**Summary of Fermi velocity and density of states near the Fermi level in crystals of space group P3m1 that contain nitrogen**

Using CP2K 2026.2 with PBE, we computed the Fermi velocity and density of states near the Fermi level of 8 crystals of space group P3m1 that contain nitrogen. The table summarizes the results. Structural relaxation was done separately, with PBEsol.

| crystal | mean Fermi velocity (×10⁵ m/s) | DOS within 0.2 eV of the Fermi level (states/eV per atom) |
|---|---|---|
| In2AsN | 3.60 | 0.194 |
| BSbN2 | 4.63 | 0.227 |
| TiTaCN | 2.58 | 0.731 |
| NbMoCN | 3.71 | 0.184 |
| HfNbCN | 4.98 | 0.167 |
| TiVCN | 2.22 | 0.744 |
| TiNbCN | 2.49 | 0.716 |
| TaNbCN | 4.63 | 0.394 |

Broadly, a higher Fermi velocity goes with a lower density of states near the Fermi level in this set. TaNbCN runs against this trend: its Fermi velocity is higher than that of In2AsN (4.63 ×10⁵ m/s against 3.60 ×10⁵ m/s), yet its density of states near the Fermi level, at 0.394 states/eV per atom, is higher than the 0.194 states/eV per atom of In2AsN.

Mean density of states near the Fermi level: 0.730 states/eV per atom for the 3 crystals that contain titanium, 0.233 states/eV per atom for the others. Moving one element down its group does not shift the density of states near the Fermi level consistently: TiVCN 0.744 states/eV per atom, TiNbCN 0.716 states/eV per atom, TiTaCN 0.731 states/eV per atom. The highest density of states near the Fermi level in the table belongs to TiVCN (0.744 states/eV per atom), the lowest to HfNbCN (0.167 states/eV per atom).